Calculated with PBEsol in CP2K 2026.2, the work function and density of states near the Fermi level of 13 films that contain cobalt are collected in the table below.

```json
[
  {"crystal": "La2Co2SiSn(100)", "crystal structure": "–", "film": "8 Å, Sn at the surface", "work function (eV)": 3.20, "DOS within 0.2 eV of the Fermi level (states/eV per atom)": 0.61},
  {"crystal": "Co3Ru3Si3Ge2Pb(100)", "crystal structure": "–", "film": "14 Å, Pb at the surface", "work function (eV)": 3.88, "DOS within 0.2 eV of the Fermi level (states/eV per atom)": 0.57},
  {"crystal": "CoNiSi2(010)", "crystal structure": "Pmc2_1", "film": "17.3 Å", "work function (eV)": 3.89, "DOS within 0.2 eV of the Fermi level (states/eV per atom)": 0.42},
  {"crystal": "AlInCoNi(110)", "crystal structure": "–", "film": "8 Å, In at the surface", "work function (eV)": 4.30, "DOS within 0.2 eV of the Fermi level (states/eV per atom)": 0.60},
  {"crystal": "VCoB2(100)", "crystal structure": "I-4m2", "film": "7.4 Å", "work function (eV)": 4.59, "DOS within 0.2 eV of the Fermi level (states/eV per atom)": 0.70},
  {"crystal": "CoRuSiGe(100)", "crystal structure": "P2_1", "film": "9.3 Å", "work function (eV)": 4.64, "DOS within 0.2 eV of the Fermi level (states/eV per atom)": 0.60},
  {"crystal": "Co2NiRuSi4(001)", "crystal structure": "–", "film": "9 Å, Ni at the surface", "work function (eV)": 4.74, "DOS within 0.2 eV of the Fermi level (states/eV per atom)": 0.70},
  {"crystal": "Al2CoCu(100)", "crystal structure": "Pmn2_1", "film": "6.2 Å", "work function (eV)": 4.74, "DOS within 0.2 eV of the Fermi level (states/eV per atom)": 0.69},
  {"crystal": "Co2IrRuSi4(001)", "crystal structure": "–", "film": "9 Å, Ir at the surface", "work function (eV)": 4.87, "DOS within 0.2 eV of the Fermi level (states/eV per atom)": 0.58},
  {"crystal": "CoPd(10-10)", "crystal structure": "NiAs type", "film": "4.6 Å", "work function (eV)": 4.97, "DOS within 0.2 eV of the Fermi level (states/eV per atom)": 1.38},
  {"crystal": "Al3CoRu2(100)", "crystal structure": "Cmmm", "film": "8.3 Å", "work function (eV)": 4.98, "DOS within 0.2 eV of the Fermi level (states/eV per atom)": 0.94},
  {"crystal": "Co2PtIrSi4(010)", "crystal structure": "–", "film": "12 Å, Ir at the surface", "work function (eV)": 5.04, "DOS within 0.2 eV of the Fermi level (states/eV per atom)": 0.35},
  {"crystal": "Co2NiSi6(100)", "crystal structure": "Immm", "film": "7.5 Å", "work function (eV)": 5.12, "DOS within 0.2 eV of the Fermi level (states/eV per atom)": 0.53}
]
```

Of all entries, CoPd(10-10) has the highest density of states near the Fermi level, at 1.38 states/eV per atom, and Co2PtIrSi4(010) the lowest, at 0.35 states/eV per atom. Across the table, knowing the density of states near the Fermi level of a crystal says little about its work function. The density of states near the Fermi level of Co3Ru3Si3Ge2Pb(100) is 0.57 states/eV per atom, close to the 0.58 states/eV per atom of Co2IrRuSi4(001), yet the work function is 3.88 eV against 4.87 eV. Of the crystals in the table, 8 contain silicon. Their mean density of states near the Fermi level is 0.54 states/eV per atom, while the remaining ones average 0.86 states/eV per atom.